Listed below are 8 crystals of space group Pc that contain arsenic with their lattice parameter c and formation energy, as calculated with PBE in VASP 6.6.1.

| crystal | c (Å) | formation energy (eV/atom) |
|---|---|---|
| TaNbAsN | 6.26 | −0.564 |
| Ta2AsP | 6.26 | −0.720 |
| TaNbSbAs | 6.54 | −0.263 |
| AlGa2InAs2N2 | 6.33 | −0.230 |
| AlGaSbAs | 7.31 | −0.267 |
| AlGaAsN | 6.35 | −0.318 |
| Al3Ga3Sb4As2 | 7.40 | −0.203 |
| Nb2AsN | 5.89 | −0.543 |

Al3Ga3Sb4As2 showed the largest lattice parameter c in the table (7.40 Å), while the smallest lattice parameter c, 5.89 Å, was found for Nb2AsN. Crystals with a higher formation energy tended to have a larger lattice parameter c as well. Compared with AlGaSbAs, AlGa2InAs2N2 had a higher formation energy, −0.230 eV/atom against −0.267 eV/atom, but a smaller lattice parameter c, 6.33 Å against 7.31 Å, contrary to the tendency. Averaged over the 3 crystals that contain antimony, the lattice parameter c was 7.08 Å, and over the rest 6.22 Å.